The table below lists the density of states at the Fermi level and mean nearest-neighbour distance of 6 crystals that contain carbon, calculated with LDA in Quantum ESPRESSO. The mean atomic mass is not a calculated result. It follows directly from the formula.

| crystal | mean atomic mass (u) | DOS at the Fermi level (states/eV per atom) | mean nearest-neighbour distance (Å) |
|---|---|---|---|
| Y6InPbC2 (P4/mmm) | 87.95 | 0.33 | 2.6024 |
| Y6AlPbC2 (P4/mmm) | 79.16 | 0.31 | 2.5950 |
| ZrC (rock salt) | 51.62 | 0.15 | 2.3209 |
| WC (WC type) | 97.93 | 0.15 | 2.1777 |
| WC (rock salt) | 97.93 | 0.55 | 2.1601 |
| WC (zinc blende) | 97.93 | 0.48 | 2.0059 |

The mean nearest-neighbour distance ranges from 2.0059 Å for WC (zinc blende) up to 2.6024 Å for Y6InPbC2. Compare the mean nearest-neighbour distance and mean atomic mass columns: a larger mean nearest-neighbour distance tends to go with a lower mean atomic mass. ZrC and Y6InPbC2 break the rule: Y6InPbC2 has a larger mean nearest-neighbour distance (2.6024 Å against 2.3209 Å) and still a higher mean atomic mass (87.95 u against 51.62 u).